The following entries cover 7 crystals of space group I-42d. Their lattice parameter a and band gap are calculated values, obtained with OFR2 in VASP.

```
crystal   a (Å)  band gap (eV)
Lu2SnTe  6.5782            0.4
Lu2GeTe  6.4783            0.5
SiTe2    6.3324            1.0
SiSe2    5.8021            2.5
AlAgS2   5.6746            2.1
CdSiP2   5.6714            1.4
SiS2     5.4720            3.1
```

At one end of the range stands SiS2, with a band gap of 3.1 eV. At the other stands Lu2SnTe, with 0.4 eV. As a rule, though not without exceptions, the crystals whose lattice parameter a is larger have the smaller band gap.

The tendency does not hold for SiSe2 and CdSiP2. With a lattice parameter a of 5.8021 Å, SiSe2 exceeds CdSiP2 (5.6714 Å), while its band gap of 2.5 eV is larger than the 1.4 eV of CdSiP2. A mean band gap of 0.6 eV is found for the 3 crystals that contain tellurium, and one of 2.3 eV for the remainder. In the series SiS2 3.1 eV, SiSe2 2.5 eV, SiTe2 1.0 eV, only one element changes, moving down a group, and the band gap falls at each step.